**Crystals of space group P4/nmm: density and volume per atom**

I calculated the density and volume per atom of 10 crystals of space group P4/nmm with PET-OMat-S, using UPET, and put the results in the table below.

```
crystal    density (g/cm³)  volume per atom (Å³)
Li2TiSiO5             3.00                 10.44
TiNbC2                6.30                 10.86
TaCrN                12.16                 11.24
ScHfN2                9.02                 11.57
Ta2Ni3               13.01                 13.73
YFeAsO                6.37                 15.36
TiPd                  8.00                 16.00
NaMnAs                4.54                 18.62
NaCuTe                5.17                 22.93
CeAgSb2               7.99                 25.54
```

As far as I can tell, the volume per atom doesn't follow the density here, in either direction. The relation is simple: density equals mean atomic mass over volume per atom, and with u and Å³ the conversion to g/cm³ is a factor of 1.6605. Averaged over the 3 crystals that contain titanium, the volume per atom is 12.43 Å³. For the rest it is 17.00 Å³.